### A table of surface energy and work function for films that contain zinc

Below are the surface energy and work function of 11 films that contain zinc. All values were calculated with PBEsol in VASP.

| crystal | crystal structure | film | surface energy (J/m²) | work function (eV) |
|---|---|---|---|---|
| MgZn2(10-10) | P6_3/mmc | 8.9 Å | 0.93 | 3.95 |
| ZnGa4Ni(100) | C2/m | 13.3 Å | 0.93 | 4.34 |
| KZnBi(100) | P4/nmm | 9.4 Å | 0.30 | 3.06 |
| MnZn(110) | CsCl type | 8.3 Å | 1.86 | 4.75 |
| ZnSiCS(11-20) | R3m | 4.9 Å | 1.28 | 4.65 |
| ZnAlGa(0001) | R-3m | 6.9 Å | 0.72 | 4.24 |
| ZnSnN2(11-20) | P-6m2 | 3.6 Å | 1.07 | 4.53 |
| ZnCu(10-10) | R-3m | 4.5 Å | 1.30 | 4.47 |
| Li2ZnGe(110) | F-43m | 4.3 Å | 0.68 | 3.19 |
| ZnCo2Ge(110) | Heusler | 8.0 Å | 1.64 | 4.96 |
| K2Zn6O7(110) | P4_2/mnm | 7.7 Å | 0.99 | 3.53 |

Among these crystals, the work function is largest for ZnCo2Ge(110) (4.96 eV) and smallest for KZnBi(100) (3.06 eV). Crystals with a larger work function mostly have a higher surface energy as well. ZnAlGa(0001) and K2Zn6O7(110) break the pattern. The work function is 4.24 eV for ZnAlGa(0001) and 3.53 eV for K2Zn6O7(110), yet the surface energy of ZnAlGa(0001), 0.72 J/m², is lower than the 0.99 J/m² of K2Zn6O7(110).